## Table of band gap, mean nearest-neighbour distance and net spin moment per atom for crystals of space group Pmm2 that contain oxygen

We calculated the band gap, mean nearest-neighbour distance and net spin moment per atom of 6 crystals of space group Pmm2 that contain oxygen with PBE in the unnamed plane-wave code, and the table summarizes the results.

| crystal | band gap (eV) | mean nearest-neighbour distance (Å) | net moment per atom (μB) |
|---|---|---|---|
| TiRuPb2O6 | 0.000 | 2.067 | 0.099 |
| Zr2HfVO8 | 0.000 | 2.032 | 0.083 |
| Ti11VO24 | 0.193 | 1.868 | 0.028 |
| Hf11VO24 | 0.358 | 2.026 | 0.028 |
| Zr11VO24 | 0.303 | 2.032 | 0.028 |
| VSn11O24 | 0.000 | 2.004 | 0.006 |

Of all the crystals listed, TiRuPb2O6 has the largest mean nearest-neighbour distance, at 2.067 Å. The smallest value belongs to Ti11VO24, at 1.868 Å. Crystals with a larger mean nearest-neighbour distance mostly have a larger net spin moment per atom as well, though this is a tendency and not a strict rule.

VSn11O24 and Ti11VO24 go against this trend. VSn11O24 has the larger mean nearest-neighbour distance of the two (2.004 Å against 1.868 Å), yet its net spin moment per atom (0.006 μB) is smaller than that of Ti11VO24 (0.028 μB). For Ti11VO24 1.868 Å, Zr11VO24 2.032 Å, Hf11VO24 2.026 Å, where one element moves down its group and the rest is unchanged, the mean nearest-neighbour distance neither increases nor decreases consistently.